# Minimum direct gap, mean nearest-neighbour distance, surface energy and ionisation energy for films that contain silver, as calculated

Here we collect 12 films that contain silver together with their minimum direct gap, mean nearest-neighbour distance, surface energy and ionisation energy. Every value was calculated with r2SCAN, using VASP.

```
crystal          crystal structure    film  minimum direct gap (eV)  mean nearest-neighbour distance (Å)  surface energy (J/m²)  ionisation energy (eV)
Ag2SO4(010)                   Fddd  11.3 Å                     1.89                                 1.73                   0.38                   6.388
AgPbAsS3(001)               P2_1/c   7.2 Å                     1.65                                 2.41                   0.27                   5.296
Ag2O(111)                    Pn-3m  10.9 Å                     0.57                                 2.06                   0.65                   5.090
GaAgSe2(110)                 I-42d   8.4 Å                     1.84                                 2.43                   0.34                   5.930
AgReO4(001)                 I4_1/a   5.8 Å                     2.39                                 1.86                   0.27                   7.329
Ag3PS4(100)                 Pmn2_1  11.3 Å                     2.17                                 2.21                   0.32                   5.811
CdAg2SiTe4(100)              I-42m  12.5 Å                     1.13                                 2.61                   0.45                   5.639
Ag2CO3(001)                 P2_1/m   4.9 Å                     2.21                                 1.56                   0.50                   5.918
AlAgO2(010)                 Pna2_1   6.9 Å                     1.50                                 1.85                   1.57                   5.997
Ag2S(010)                     Cmcm   3.5 Å                     2.73                                 2.39                   0.21                   6.066
CuAgS(010)                    Cmcm  10.1 Å                     1.11                                 2.27                   0.44                   4.952
KAgBr2(10-10)                P-3m1  14.7 Å                     2.69                                 2.95                   0.17                   5.674
```

The surface energy and the minimum direct gap tend to move in opposite directions: crystals with a higher surface energy usually have a smaller minimum direct gap. Ag2CO3(001) and AgPbAsS3(001) go against this. Although Ag2CO3(001) has the higher surface energy of the two (0.50 J/m² and 0.27 J/m²), its minimum direct gap of 2.21 eV is larger than the 1.65 eV of AgPbAsS3(001). AlAgO2(010) and CuAgS(010) also go against the tendency. Although AlAgO2(010) has the higher surface energy (1.57 J/m² compared with 0.44 J/m²), its minimum direct gap (1.50 eV) is larger than that of CuAgS(010) (1.11 eV). The minimum direct gap is largest for Ag2S(010), at 2.73 eV, and smallest for Ag2O(111), at 0.57 eV.